Mean nearest-neighbour distance and formation energy for a set of crystals that contain niobium

We calculated the mean nearest-neighbour distance and formation energy of 15 crystals that contain niobium with r2SCAN, using the unnamed code, and collected the results in the table below. We list the mean atomic mass for reference. It is taken from the formula rather than computed.

```
crystal	structure	mean nearest-neighbour distance (Å)	formation energy (eV/atom)	mean atomic mass (u)
Ta2NbMoC3	Pm	2.160	-0.509	84
Nb2Ge2SnC	I-4m2	2.361	0.228	77
NaNbO3	C2/c	1.991	-2.678	33
Hf2Nb2CN3	P4mm	2.184	-1.413	75
Ti2NbGe6	C222	2.662	-0.378	69
ScNbB2	Pmn2_1	2.147	-0.672	40
NbRu2	I4/mmm	2.626	-0.062	98
HfTi2NbSi4	Pmmm	2.620	-0.455	60
NbV3N4	Pm-3m	2.099	-1.111	38
TiNbCr2O8	Cmmm	1.947	-2.708	31
TaNbSi	Fmmm	2.604	-0.621	101
HfNb5B4	P4/m	2.225	-0.662	69
NbV2BC2	P3m1	2.129	-0.536	38
HfNbC2	R-3m	2.267	-0.937	74
TaNbCN	Pmm2	2.241	-0.835	75
```

The largest mean nearest-neighbour distance in the table belongs to Ti2NbGe6 (2.662 Å), and the smallest to TiNbCr2O8 (1.947 Å). Crystals with a higher formation energy tend to have a larger mean nearest-neighbour distance as well, though not in every case. The trend does not hold for NbV2BC2 and HfNbC2. The formation energy is -0.536 eV/atom for NbV2BC2 and -0.937 eV/atom for HfNbC2, while the mean nearest-neighbour distance is 2.129 Å for NbV2BC2, which is smaller than the 2.267 Å of HfNbC2. The same happens with Ta2NbMoC3 and TaNbCN. The formation energy of Ta2NbMoC3, at -0.509 eV/atom, is higher than the -0.835 eV/atom of TaNbCN, but the mean nearest-neighbour distance of Ta2NbMoC3 is smaller, at 2.160 Å against 2.241 Å.